The rows hold 9 sheets that contain germanium. Their mean nearest-neighbour distance and in-plane Young's modulus are calculated values, obtained with rev-vdW-DF2 in CP2K 2026.2.

| crystal | mean nearest-neighbour distance (Å) | in-plane Young's modulus (N/m) |
|---|---|---|
| GeSb2S4 | 2.685 | 83.9 |
| GeSb2Se4 | 2.812 | 83.7 |
| Sc2GeTe3Se | 2.812 | 88.4 |
| GeSb2Te4 | 3.014 | 82.1 |
| GeSeS | 2.510 | 61.0 |
| GeBi2Te4 | 3.063 | 76.7 |
| GeBi2Te3Se | 3.010 | 67.1 |
| SiGeCS | 1.980 | 88.7 |
| GeS | 2.442 | 26.3 |

The largest mean nearest-neighbour distance belongs to GeBi2Te4 (3.063 Å), and the smallest mean nearest-neighbour distance to SiGeCS (1.980 Å). The in-plane Young's modulus does not follow the mean nearest-neighbour distance in any clear way.